### Table of formation energy, effective hole mass, volume per atom and minimum direct gap for crystals that contain selenium

The table lists formation energy, effective hole mass, volume per atom and minimum direct gap for 9 crystals that contain selenium, all calculated with r2SCAN in the unnamed plane-wave code.

| crystal | formation energy (eV/atom) | hole mass (mₑ) | volume per atom (Å³) | minimum direct gap (eV) |
|---|---|---|---|---|
| ScZnAsSe (R3m) | −0.959 | 1.6 | 25.66 | 2.14 |
| Ba3SrH6Se12N2 (P-6) | −0.591 | 1.0 | 24.00 | 0.50 |
| NaLiIn2Se4 (C222_1) | −0.985 | 0.7 | 29.68 | 1.97 |
| Mg5Hg2Te6Se (Imm2) | −0.854 | 0.5 | 33.06 | 1.66 |
| MgZn3Se4 (P3m1) | −0.989 | 0.4 | 23.60 | 2.05 |
| Zn6TeSe5 (P3m1) | −0.778 | 0.3 | 23.70 | 1.00 |
| CdSe (wurtzite) | −0.764 | 0.3 | 28.87 | 1.11 |
| Ag2SnSeS2 (Cmc2_1) | −0.319 | 0.2 | 25.61 | 0.46 |
| Zn3Cd2Te3Se2 (Cm) | −0.642 | 0.2 | 28.57 | 1.20 |

There is a general tendency for a larger minimum direct gap to come with a lower formation energy. Not every pair follows the tendency. The minimum direct gap of Zn3Cd2Te3Se2 is larger than that of Zn6TeSe5 (1.20 eV versus 1.00 eV), while its formation energy of −0.642 eV/atom is higher than the −0.778 eV/atom of Zn6TeSe5. Ag2SnSeS2 has the highest formation energy of the set, −0.319 eV/atom, while the lowest formation energy is that of MgZn3Se4, −0.989 eV/atom.